# Comparing longitudinal speed of sound and elastic constant C11 across crystals that contain yttrium

Here, 10 crystals that contain yttrium are listed with their longitudinal speed of sound and elastic constant C11. Each value was computed with PET-OMat-S+D3(BJ) in UPET 0.3.1.

| crystal | structure | longitudinal speed of sound (km/s) | C11 (GPa) |
|---|---|---|---|
| YSc5N6 | P4/mmm | 9.19 | 395 |
| YScGaN3 | P3m1 | 6.98 | 329 |
| YAlGa2N4 | I-4 | 6.82 | 228 |
| YScN2 | P-4m2 | 6.51 | 193 |
| YScN2 | R3m | 6.50 | 188 |
| Y2In3N5 | R-3m | 6.21 | 315 |
| YGaN2 | P-4m2 | 5.76 | 228 |
| Y2MgS4 | spinel | 5.47 | 85 |
| Y2ZnS4 | spinel | 5.32 | 101 |
| Cs2NaYCl6 | Fm-3m | 3.30 | 41 |

The elastic constant C11 ranges from 41 GPa for Cs2NaYCl6 to 395 GPa for YSc5N6. In most cases, a higher elastic constant C11 goes with a higher longitudinal speed of sound.

The trend does not hold for Y2In3N5 and YScN2 (P-4m2). Y2In3N5 has an elastic constant C11 of 315 GPa, while YScN2 (P-4m2) has 193 GPa. However, Y2In3N5 has a longitudinal speed of sound of 6.21 km/s, which is lower than the 6.51 km/s of YScN2 (P-4m2). YGaN2 and YScN2 (R3m) are another exception. YGaN2 has the higher elastic constant C11, with 228 GPa against 188 GPa. Still, its longitudinal speed of sound of 5.76 km/s is lower than the 6.50 km/s of YScN2 (R3m). The mean elastic constant C11 differs between two groups. It is 268 GPa for the 7 crystals that contain nitrogen. It is 76 GPa for the others.